Calculated minimum direct gap, ionisation energy and electron affinity of films with (11-20) faces

For 15 films with (11-20) faces, the table shows minimum direct gap, ionisation energy and electron affinity. These are results of HSE06 calculations run in VASP. The structures had been relaxed beforehand with PBE.

| crystal | crystal structure | film | minimum direct gap (eV) | ionisation energy (eV) | electron affinity (eV) |
|---|---|---|---|---|---|
| ZnHg2SeS2(11-20) | P3m1 | 6.2 Å | 1.997 | 6.26 | 4.26 |
| Sn2SbCl(11-20) | R-3m | 4.5 Å | 1.088 | 4.69 | 3.74 |
| GaIn2As3(11-20) | P3m1 | 6.4 Å | 1.423 | 5.36 | 4.30 |
| Mg4TeSe3(11-20) | R3m | 10.8 Å | 2.987 | 6.24 | 3.25 |
| AlIn2As3(11-20) | P3m1 | 8.5 Å | 1.721 | 5.50 | 3.78 |
| AlGaPN(11-20) | P3m1 | 10.6 Å | 1.223 | 5.51 | 4.29 |
| Li2ICl(11-20) | R-3m | 10.0 Å | 4.553 | 6.46 | 1.90 |
| In3SbP2(11-20) | P3m1 | 8.7 Å | 1.544 | 5.32 | 3.77 |
| Al4AsP3(11-20) | R3m | 7.9 Å | 2.280 | 6.12 | 4.07 |
| ZnBeO2(11-20) | P3m1 | 4.5 Å | 4.317 | 7.31 | 3.03 |
| MgPbTeSe(11-20) | R3m | 6.4 Å | 1.295 | 5.03 | 3.73 |
| Al2AsP(11-20) | R3m | 6.0 Å | 0.980 | 5.90 | 4.92 |
| Ba2ScTaS6(11-20) | R-3 | 3.5 Å | 1.019 | 5.93 | 4.95 |
| Zn2SeS(11-20) | R3m | 5.9 Å | 3.212 | 6.53 | 3.31 |
| Si3Sn(11-20) | P3m1 | 8.1 Å, H-capped | 2.583 | 5.14 | 2.99 |

At the top of the range in minimum direct gap stands Li2ICl(11-20), with 4.553 eV. At the bottom stands Al2AsP(11-20), with 0.980 eV. A larger minimum direct gap tends to go with a smaller electron affinity, though not in every case.

ZnHg2SeS2(11-20) and Sn2SbCl(11-20) are an exception. The minimum direct gap of ZnHg2SeS2(11-20), 1.997 eV, exceeds that of Sn2SbCl(11-20), 1.088 eV, yet the electron affinity of ZnHg2SeS2(11-20) is larger: 4.26 eV against 3.74 eV. Al4AsP3(11-20) and MgPbTeSe(11-20) give one more counter-example. With the larger minimum direct gap of the two, 2.280 eV against 1.295 eV, Al4AsP3(11-20) still has the larger electron affinity: 4.07 eV against 3.73 eV. The 3 crystals that contain zinc have a mean minimum direct gap of 3.175 eV. The others average 1.891 eV.